We calculated outward shift of the neighbours and gap between filled and empty levels for 13 point defects in crystals that contain sulfur with PBE+D3(BJ), using Quantum ESPRESSO 7.5, and put the results in the table below.

```
crystal     crystal structure                                             defect  mean outward shift of neighbours (Å)  gap between filled and empty levels (eV)
GaInS2                    R3m                       In vacancy, cell of 27 atoms                                -0.465                                       0.0
Ga3InSe3S                P3m1         Ga vacancy (site 3 of 3), cell of 31 atoms                                -0.449                                       0.0
In2SeS                    R3m                        S vacancy, cell of 27 atoms                                -0.282                                       0.6
In4Se3S                  P3m1         Se vacancy (site 2 of 3), cell of 31 atoms                                -0.271                                       0.4
Al4TeSe2S                P3m1         Se vacancy (site 1 of 2), cell of 31 atoms                                -0.225                                       0.1
BiSCl                    Pnma                        S vacancy, cell of 23 atoms                                -0.211                                       1.5
Ga2In2Se3S                R3m  Ga-on-In antisite (site 1 of 2), cell of 32 atoms                                -0.142                                       0.4
AlPS4                    P222         Al vacancy (site 1 of 2), cell of 23 atoms                                 0.042                                       0.3
SnS2                   P6_3mc   Sn-on-S antisite (site 1 of 2), cell of 24 atoms                                 0.067                                       0.0
SnSeS                    P3m1          S vacancy (site 4 of 4), cell of 35 atoms                                 0.074                                       0.3
GaIn3Se3S                P3m1                In-on-Ga antisite, cell of 32 atoms                                 0.131                                       0.4
Bi4Te3S3                  R3m         Bi vacancy (site 3 of 4), cell of 29 atoms                                 0.257                                       0.0
CuBiSCl2                 Cmcm                 Bi-on-S antisite, cell of 30 atoms                                 0.351                                       0.0
```

Sorting by gap between filled and empty levels doesn't put outward shift of the neighbours in any recognisable order here. The range of outward shift of the neighbours runs from -0.465 Å for the In vacancy in GaInS2 up to 0.351 Å for the Bi-on-S antisite in CuBiSCl2.